Crystals that contain scandium: Young's modulus, elastic constant C13, effective hole mass and effective electron mass

Here the Young's modulus, elastic constant C13, effective hole mass and effective electron mass of 11 crystals that contain scandium are shown. Each value was calculated in CP2K, with LDA as the method.

| crystal | structure | Young's modulus (GPa) | C13 (GPa) | hole mass (mₑ) | electron mass (mₑ) |
|---|---|---|---|---|---|
| Sc2Se3 | P-3m1 | 32.5 | 13.50 | 0.6 | 0.50 |
| Sc2Te2Se | R3m | 52.0 | 15.13 | 0.2 | 0.44 |
| ScSbSe3 | R3m | 67.6 | 21.17 | 0.6 | 0.67 |
| Sc2Ge2Se5 | P-3m1 | 64.7 | 21.56 | 0.7 | 0.23 |
| Sc2Ge2Te5 | P-3m1 | 62.1 | 21.77 | 0.5 | 0.44 |
| ScAlP2 | P3m1 | 44.9 | 63.04 | 2.2 | 0.79 |
| ScAlO3 | R3c | 276.5 | 100.24 | 1.1 | 3.09 |
| ScGaIn2O6 | R3 | 197.2 | 131.19 | 1.9 | 0.29 |
| ScAlN2 | P4/mmm | 445.6 | 140.05 | 0.3 | 0.18 |
| Sc2AlN3 | I-4m2 | 149.8 | 147.17 | 3.8 | 0.63 |
| ScGa2InO6 | P-3m1 | 222.3 | 150.43 | 2.2 | 0.31 |

When the crystals are compared in pairs, the one with the higher elastic constant C13 usually also has the higher Young's modulus. Not all crystals follow the trend, as ScAlP2 and ScSbSe3 show. The elastic constant C13 is higher for ScAlP2 (63.04 GPa versus 21.17 GPa), but the Young's modulus of ScAlP2, 44.9 GPa, is lower than that of ScSbSe3, 67.6 GPa. For ScGa2InO6, the elastic constant C13 is highest in the table, at 150.43 GPa. For Sc2Se3, it is lowest, at 13.50 GPa. For the 4 crystals that contain selenium, the elastic constant C13 averages 17.84 GPa. The remaining crystals average 107.70 GPa.